We calculated the distance to the site's neighbours and maximum gap near the Fermi level of 14 point defects in crystals that contain phosphorus with r2SCAN in VASP. The table gives the values.

```
crystal      crystal structure                                             defect  mean distance to neighbours (Å)  max. gap near the Fermi level (eV)
K4HgP2                    R-3m                         Rb-doped, cell of 28 atoms                             3.70                                1.28
Ga3In3As5P                Pmm2                                              10% S                             2.57                                0.21
Li4HgP2                   R-3m                         Zn-doped, cell of 28 atoms                             2.56                                0.49
P                            –                                    5.56% Sb, sheet                             2.54                                1.88
Al6As5P                     Pm                         Mg-doped, cell of 24 atoms                             2.54                                1.65
BaMg2P2                  P-3m1                         Cu-doped, cell of 30 atoms                             2.54                                1.23
Zn2SiGeP4                  I-4                         Sn-doped, cell of 32 atoms                             2.47                                1.44
Al2Ga4As3P3               P3m1                         Ge-doped, cell of 36 atoms                             2.44                                1.17
Al2GaIn4P7                 R3m                                             25% Zn                             2.40                                0.74
AlGaAsP                    R3m                         Fe-doped, cell of 28 atoms                             2.39                                0.47
AlGa3P4                  P-42m  16.7% Si, +2.4% biaxial strain in the (001) plane                             2.33                                1.25
B3AsP2                    Pmm2                         Ge-doped, cell of 24 atoms                             2.27                                0.99
GaBPN                   Pmn2_1                         Hg-doped, cell of 32 atoms                             2.22                                0.72
P3N5                      Imm2                         Si-doped, cell of 32 atoms                             1.69                                3.22
```

The maximum gap near the Fermi level did not follow the distance to the site's neighbours in any clear way across these crystals. Rb-doped K4HgP2 gave the largest distance to the site's neighbours of all the crystals listed (3.70 Å), and Si-doped P3N5 gave the smallest distance to the site's neighbours (1.69 Å). With a distance to the site's neighbours of 2.56 Å for Zn-doped Li4HgP2 and 2.54 Å for P with 5.56% Sb, the two crystals were close in distance to the site's neighbours, yet their maximum gap near the Fermi level came out clearly apart, at 0.49 eV and 1.88 eV.